**Substitution energy and maximum atomic spin moment of zinc-doped crystals**

For 12 zinc-doped crystals, the substitution energy and maximum atomic spin moment were calculated with PBE using VASP, and the results are collected in the table below.

```
crystal    crystal structure                      defect  substitution energy (eV)  max. spin moment of an atom (μB)
NiAg                    R-3m  Zn-doped, cell of 32 atoms                     −0.91                              0.15
ScPO4                    I-4  Zn-doped, cell of 24 atoms                      7.52                              0.10
GaInO3                  C2/m  Zn-doped, cell of 30 atoms                      2.86                              0.19
Al3InN4                P-43m  Zn-doped, cell of 32 atoms                      1.05                              0.11
V6Ni16Si7              Fm-3m  Zn-doped, cell of 29 atoms                      2.20                              0.95
Al3InO6                   R3  Zn-doped, cell of 40 atoms                      1.83                              0.08
Al5InN6                 P31m  Zn-doped, cell of 36 atoms                      4.37                              0.18
Al2GaInO6                 Cm  Zn-doped, cell of 30 atoms                      5.49                              0.13
ScAlO3                   R32  Zn-doped, cell of 40 atoms                      5.65                              0.09
Ti2MnOs              Heusler  Zn-doped, cell of 32 atoms                      0.20                              0.49
LaGaO3                  R-3c  Zn-doped, cell of 30 atoms                      2.78                              0.11
Ni3Si             Cu3Au type  Zn-doped, cell of 32 atoms                      1.41                              0.06
```

The largest maximum atomic spin moment in the table belongs to Zn-doped V6Ni16Si7 (0.95 μB). The smallest maximum atomic spin moment belongs to Zn-doped Ni3Si (0.06 μB). No clear relationship between the substitution energy and the maximum atomic spin moment emerges from this table. Splitting the table, the 3 entries that contain nickel average 0.39 μB in maximum atomic spin moment, compared with 0.16 μB for the others. Each defect is neutral, and the energies given correspond to exchange of atoms with the pure elements.